### Point defects in crystals that contain molybdenum compared by distance to the site's neighbours, change in volume per atom and density of states near the Fermi level

For 17 point defects in crystals that contain molybdenum, the table gives the distance to the site's neighbours, change in volume per atom and density of states near the Fermi level that PBEsol calculations in Quantum ESPRESSO 7.5 yield.

```
crystal,crystal structure,defect,mean distance to neighbours (Å),change in volume (%),DOS within 0.4 eV of the Fermi level (states/eV per atom)
CrW2MoC4,Pmm2,12.5% Re,2.169,-0.36,0.21
Mo,bcc,"Pt-doped, cell of 32 atoms",2.771,-0.07,0.70
HfMo2,cubic Laves,"Zr-doped, cell of 24 atoms",3.148,0.19,0.58
NbMoCN,P3m1,"B-doped, cell of 36 atoms",2.241,0.60,0.34
MoC,WC type,5.56% Mn,2.123,-1.18,0.22
WMo3,Immm,16.7% Ta,2.739,1.55,0.51
ZrMo2,cubic Laves,6.25% W,2.671,-0.01,0.62
WMoN2,P6_3/mmc,25% O,2.399,13.29,0.46
WMo3N4,Fmm2,"C-doped, cell of 24 atoms",2.160,0.18,0.50
IrMo3,Pm-3n,12.5% Pt,2.771,0.10,1.06
NbMoN2,Pmm2,6.25% C,2.193,0.21,0.36
MoSiC2,P3m1,"B-doped, cell of 48 atoms",2.098,0.42,0.45
MoN,P6_3mc,4.17% S,2.296,1.91,0.41
Ti4Al3Mo,Cm,"12.5% Nb, −3% biaxial strain in the (100) plane",2.919,-0.01,0.89
TaWMo2P4,Pmm2,25% B,2.354,-5.16,0.40
WMo2,CdI2 type,16.7% Zr,2.761,1.44,0.53
TiMoCN,P3m1,"W-doped, cell of 36 atoms",2.172,0.11,0.65
```

The density of states near the Fermi level ranges from 0.21 states/eV per atom for CrW2MoC4 with 12.5% Re to 1.06 states/eV per atom for IrMo3 with 12.5% Pt. When we move to crystals whose distance to the site's neighbours is larger, the density of states near the Fermi level mostly becomes higher too. WMoN2 with 25% O runs against this tendency: its distance to the site's neighbours is larger than that of W-doped TiMoCN (2.399 Å against 2.172 Å), yet its density of states near the Fermi level is lower (0.46 states/eV per atom against 0.65 states/eV per atom).